Below are 15 single layers. Their electron affinity, band gap and ionisation energy come from calculations with HSE06@PBE, run in GPAW. The atomic positions and cell shapes had already been relaxed with rVV10. The present calculations start from those structures.

```
crystal,electron affinity (eV),band gap (eV),ionisation energy (eV)
BN,1.0,5.664,6.7
PbSeO3,2.1,4.779,6.9
AlN,2.2,4.043,6.2
SnS,2.9,2.079,5.0
WMoTe4,3.4,1.497,4.9
MoTe2,3.4,1.546,5.0
MoSe2,3.5,1.985,5.5
SiP,3.6,2.598,6.2
W2MoS6,3.7,2.290,6.0
MoS2,3.9,2.267,6.1
GeSnI2Br2,3.9,2.399,6.3
GaAsP2Se6,4.0,1.551,5.5
AgBP2S6,4.1,2.289,6.4
GeSnBi4Te8,4.2,1.061,5.2
Sb2Se3,4.3,1.267,5.6
```

On the whole, a larger band gap goes with a higher ionisation energy in this table. A few crystals may not follow this. Not every pair fits. Compare SnS (band gap 2.079 eV, ionisation energy 5.0 eV) with Sb2Se3 (band gap 1.267 eV, ionisation energy 5.6 eV). The band gap is larger for SnS, and yet the ionisation energy is lower. AlN and AgBP2S6 also go against the tendency. With 4.043 eV, the band gap of AlN is larger than the 2.289 eV of AgBP2S6. Its ionisation energy, however, is lower, at 6.2 eV compared with 6.4 eV. The 3 crystals that contain tellurium have a mean ionisation energy of 5.0 eV. For the rest, the mean is 6.0 eV.